The band gap, interlayer binding energy, mean nearest-neighbour distance and layer spacing of 8 sheets that contain selenium were calculated with rev-vdW-DF2, using VASP, and are collected in the table.

| crystal | form | band gap (eV) | binding energy of the two layers (J/m²) | mean nearest-neighbour distance (Å) | layer spacing (Å) |
|---|---|---|---|---|---|
| WSe2 | parallel, Se over Se | 1.446 | 0.229 | 2.544 | 7.178 |
| MoSe2 | turned 180°, Se over Se | 1.413 | 0.235 | 2.538 | 7.113 |
| WTeSe | turned 180°, Te over W | 0.845 | 0.377 | 2.615 | 6.802 |
| Ga2TeSe | turned 180°, Se over Ga | 0.813 | 0.245 | 2.522 | 8.268 |
| MoTeSe | turned 180°, Te over Mo | 0.773 | 0.378 | 2.610 | 6.772 |
| HfTeSe | parallel, Se over Hf | 0.000 | 0.291 | 2.742 | 6.654 |
| GeSb2Se4 | turned 180°, Se over Ge | 0.000 | 0.336 | 2.787 | 13.296 |
| NbTeSe | parallel, Se over Nb | 0.000 | 0.434 | 2.672 | 6.609 |

For the majority of entries, a larger band gap is accompanied by a smaller mean nearest-neighbour distance. WSe2 and Ga2TeSe run counter to this trend. The band gap is 1.446 eV for WSe2 and 0.813 eV for Ga2TeSe, whereas the mean nearest-neighbour distance is 2.544 Å and 2.522 Å, so that the mean nearest-neighbour distance of WSe2 is larger despite its larger band gap.